# Worked example: electron affinity, surface energy, ionisation energy and band gap of films that contain arsenic

Below are 9 films that contain arsenic. For each one the electron affinity, surface energy, ionisation energy and band gap were calculated with LDA, using VASP.

```
crystal          crystal structure    film  electron affinity (eV)  surface energy (J/m²)  ionisation energy (eV)  band gap (eV)
GaInBiAs(11-20)               P3m1   8.7 Å                     4.1                   0.46                   4.789          0.689
Al2BiAs(11-20)                 R3m   8.4 Å                     4.3                   0.57                   4.923          0.664
GaIn2As3(100)                I-4m2   8.3 Å                     4.2                   0.66                   5.039          0.791
Al3GaSbAs3(010)                 Cm  10.2 Å                     4.7                   0.80                   5.258          0.574
Al2InAs3(100)                I-4m2   8.2 Å                     4.4                   0.80                   5.338          0.961
InAgAsI(11-20)                 R3m   8.6 Å                     4.3                   0.39                   5.484          1.233
GaAlAs2(010)                    Cm   7.9 Å                     4.1                   0.76                   5.556          1.492
Al3As2P(100)                 I-4m2   5.9 Å                     5.3                   1.01                   5.599          0.269
Al2AsP(11-20)                 P3m1   3.9 Å                     4.0                   0.79                   6.017          2.025
```

Of all the crystals, Al2AsP(11-20) has the largest band gap. It is 2.025 eV. At the other end stands Al3As2P(100), with 0.269 eV. The band gap and the electron affinity mostly move in opposite ways. A crystal with a larger band gap usually has a smaller electron affinity. InAgAsI(11-20) has a larger band gap than GaInBiAs(11-20) (1.233 eV against 0.689 eV). Yet its electron affinity is larger: 4.3 eV against 4.1 eV.